# Calculated values of defect formation energy and outward shift of the neighbours across point defects in crystals that contain phosphorus

The table that follows reports the defect formation energy and outward shift of the neighbours of 19 point defects in crystals that contain phosphorus, each calculated with PBE in VASP.

| crystal | crystal structure | defect | defect formation energy (eV) | mean outward shift of neighbours (Å) |
|---|---|---|---|---|
| KSbP2S7 | C2 | S vacancy (site 1 of 4), cell of 32 atoms | 0.312 | -0.43 |
| Al2SbP | P-4m2 | Al-on-Sb antisite, cell of 32 atoms | 2.267 | -0.06 |
| AlIn2As2P | Cm | P vacancy, cell of 35 atoms | 2.707 | -0.20 |
| AlIn3SbP3 | Amm2 | Al-on-Sb antisite, cell of 32 atoms | 2.177 | -0.07 |
| TaNbWP3 | P3m1 | P-on-W antisite, cell of 24 atoms | 3.071 | -0.01 |
| AlGaInP3 | Imm2 | P vacancy (next to 2 Al and 2 Ga), cell of 29 atoms | 3.811 | -0.14 |
| Al2Ga4P3N3 | P3m1 | P vacancy (site 3 of 3), cell of 35 atoms | 1.653 | -0.17 |
| Ga4PN3 | P3m1 | N vacancy (site 2 of 3), cell of 31 atoms | 2.954 | -0.06 |
| AlGa3AsP3 | R3m | P vacancy (site 2 of 3), cell of 31 atoms | 3.037 | -0.10 |
| In4As3P | P3m1 | In-on-As antisite (site 1 of 3), cell of 32 atoms | 1.780 | 0.13 |
| Al4AsP3 | P-43m | As-on-Al antisite, cell of 32 atoms | 2.525 | 0.14 |
| MgSiP2 | I-42d | Si-on-P antisite, cell of 32 atoms | 2.129 | 0.08 |
| Al5Ga2As5P2 | R3m | As vacancy (site 1 of 5), cell of 41 atoms | 3.938 | -0.29 |
| Al2Ga2As3P | P3m1 | As vacancy (next to 1 Al and 3 Ga), cell of 31 atoms | 3.047 | -0.13 |
| Na3Sc3Ag6As4P2 | P321 | Ag-on-As antisite (next to 6 Ag and 3 Na), cell of 36 atoms | 1.087 | 0.05 |
| Al8As5P3 | Cm | As-on-Al antisite (site 1 of 8), cell of 32 atoms | 2.305 | 0.14 |
| AlGa5As3P3 | Pm | P vacancy (site 1 of 3), cell of 23 atoms | 3.327 | -0.21 |
| TaWMo2P4 | Cm | P vacancy (next to 3 Mo and 3 W), cell of 23 atoms | 3.136 | 0.03 |
| WP | WC type | W vacancy, cell of 35 atoms | 0.839 | -0.06 |

Of all the entries, the As vacancy in Al5Ga2As5P2 reaches the highest defect formation energy, 3.938 eV, whereas the S vacancy in KSbP2S7 shows the lowest, 0.312 eV. No clear connection between the defect formation energy and the outward shift of the neighbours emerges from these values. The 7 crystals that contain gallium have a mean defect formation energy of 3.110 eV, while the others average 2.028 eV. The defects are neutral, and their energies refer to atoms exchanged with the pure elements.